Crystals that contain tungsten and their calculated Fermi velocity, mean nearest-neighbour distance and density

Using Quantum ESPRESSO 7.5 with revPBE, the Fermi velocity, mean nearest-neighbour distance and density were calculated for 6 crystals that contain tungsten, and the results are collected below. Mean atomic mass is included as a quantity fixed by the formula, independent of the calculations.

| crystal | structure | mean Fermi velocity (×10⁵ m/s) | mean atomic mass (u) | mean nearest-neighbour distance (Å) | density (g/cm³) |
|---|---|---|---|---|---|
| NbWCN | P3m1 | 3.791 | 75.69 | 2.217 | 11.528 |
| WN | WC type | 6.882 | 98.92 | 2.209 | 15.732 |
| WP | WC type | 6.507 | 107.41 | 2.474 | 12.081 |
| WMo2 | I4/mmm | 6.703 | 125.25 | 2.749 | 12.993 |
| WGe2 | I4/mmm | 4.549 | 109.70 | 2.710 | 11.688 |
| WSi | CsCl type | 4.546 | 105.96 | 2.654 | 12.229 |

A higher density is, for the most part, accompanied by a higher Fermi velocity. The tendency does not hold for WSi and WP. Although WSi has a higher density (12.229 g/cm³, against 12.081 g/cm³ for WP), its Fermi velocity of 4.546 ×10⁵ m/s is lower than the 6.507 ×10⁵ m/s of WP. A close agreement in density between WP (12.081 g/cm³) and WSi (12.229 g/cm³) is not reflected in their Fermi velocity, which is 6.507 ×10⁵ m/s for WP and 4.546 ×10⁵ m/s for WSi.